For this exercise I calculated the maximum zone-centre phonon frequency without LO shift, formation energy, net spin moment per atom and density of states near the Fermi level of 12 crystals that contain cobalt with PBEsol, running the unnamed code, and collected the results in the table below.

| crystal | structure | max. phonon at Γ, no LO shift (cm⁻¹) | formation energy (eV/atom) | net moment per atom (μB) | DOS within 0.2 eV of the Fermi level (states/eV per atom) |
|---|---|---|---|---|---|
| MgCo3O4 | P4/mmm | 467 | -1.078 | 1.013 | 1.41 |
| CdCoO2 | R-3m | 417 | -0.727 | 0.757 | 0.95 |
| Fe2CoSi | F-43m | 341 | -0.420 | 1.217 | 0.41 |
| AlCoNiIr | Pmmm | 342 | -0.326 | 0.361 | 1.24 |
| CoPt | WC type | 259 | -0.015 | 1.096 | 0.97 |
| Co7Ni2 | P-31m | 282 | 0.007 | 1.393 | 1.02 |
| MnFe2Co | P4mm | 307 | 0.031 | 1.958 | 0.76 |
| AlCo2Ag | P4/mmm | 305 | 0.049 | 0.522 | 1.19 |
| Fe2CoRu | P4/mmm | 259 | 0.123 | 1.844 | 1.34 |
| CoCu2 | I4/mmm | 255 | 0.127 | 0.526 | 0.82 |
| ZnCo | P6/mmm | 314 | 0.128 | 0.606 | 0.74 |
| FeCo2Pb | Heusler | 203 | 0.348 | 1.393 | 1.36 |

In most cases, the crystals whose formation energy is higher are those whose maximum zone-centre phonon frequency without LO shift is lower. Not every pair fits. The maximum zone-centre phonon frequency without LO shift of ZnCo is higher than that of CoPt (314 cm⁻¹ against 259 cm⁻¹), although the formation energy of ZnCo is higher (0.128 eV/atom against -0.015 eV/atom). No crystal in the table has a maximum zone-centre phonon frequency without LO shift above that of MgCo3O4 (467 cm⁻¹) or below that of FeCo2Pb (203 cm⁻¹).